Below are calculated density and volume per atom for 12 elemental crystals. The values come from r2SCAN calculations run in the unnamed plane-wave code.

| crystal | structure | density (g/cm³) | volume per atom (Å³) |
|---|---|---|---|
| Si | Im-3m | 1.86 | 25.1 |
| Ca | P6_3/mmc | 1.54 | 43.3 |
| Pd | diamond | 7.50 | 23.6 |
| Fe | Fddd | 9.17 | 10.1 |
| Mg | Pm-3m | 1.50 | 26.8 |
| Y | fcc | 4.45 | 33.2 |
| In | P6/mmm | 7.12 | 26.8 |
| Cu | P6/mmm | 9.06 | 11.6 |
| Pd | P3_121 | 11.81 | 15.0 |
| Mg | I4/mmm | 1.79 | 22.6 |
| In | R-3m | 7.22 | 26.4 |
| Ge | Pm-3n | 6.20 | 19.5 |

A larger volume per atom mostly goes with a lower density. In (P6/mmm) and Mg (I4/mmm) do not follow this: In (P6/mmm) has the larger volume per atom (26.8 Å³ against 22.6 Å³), but its density is higher (7.12 g/cm³ against 1.79 g/cm³). Why is In (P6/mmm) denser than Mg (I4/mmm) with more volume per atom? Its atoms are heavier on average, 115 u against 24 u. A further exception: Pd (diamond) has the larger volume per atom (23.6 Å³ against 19.5 Å³ for Ge), yet its density is higher (7.50 g/cm³ against 6.20 g/cm³). For Pd (diamond), the larger volume per atom is more than offset by the heavier atoms (106 u against 73 u for Ge). As a result Pd (diamond) has the higher density. Ca has the largest volume per atom in the table (43.3 Å³), and Fe has the smallest volume per atom (10.1 Å³).